## Calculated values of gap between filled and empty levels and maximum atomic spin moment across point defects in crystals that contain hafnium

We report the gap between filled and empty levels and maximum atomic spin moment of 11 point defects in crystals that contain hafnium. Every value results from a calculation with AM05 in SIESTA. Before computing these values, we optimize the structures with PBEsol.

```
crystal	crystal structure	defect	gap between filled and empty levels (eV)	max. spin moment of an atom (μB)
Ba2ZrHfO6	P4/mmm	N-doped, cell of 30 atoms	0.14	0.635
HfSiO4	F-43m	Hf vacancy, cell of 23 atoms	0.05	0.832
ZrHfSi2O8	I-4m2	Sb-doped, cell of 36 atoms	0.48	0.336
ZrHf2TiO8	Pm	6.25% N	0.02	0.523
ZrHfTiGeO8	I-4	Nb-doped, cell of 48 atoms	0.10	0.727
Zr2HfTiO8	I-4	Zr vacancy (4-fold site), cell of 23 atoms	0.28	0.591
HfO2	P2_1/c	Cu interstitial, cell of 25 atoms	0.00	0.190
ZrHfGeSnO8	I-4	Al-doped, cell of 48 atoms	0.00	0.112
ZrHfO4	P-4m2	Hf vacancy, cell of 23 atoms	0.02	0.658
HfTiO4	Pc	Ti vacancy, cell of 23 atoms	0.00	0.827
HfNiGe	I-4m2	Ni-on-Hf antisite, +2% biaxial strain in the (001) plane, cell of 24 atoms	0.00	0.809
```

We find no clear trend linking the maximum atomic spin moment to the gap between filled and empty levels across these crystals. The table spans maximum atomic spin moment values between 0.112 μB, for Al-doped ZrHfGeSnO8, and 0.832 μB, for the Hf vacancy in HfSiO4.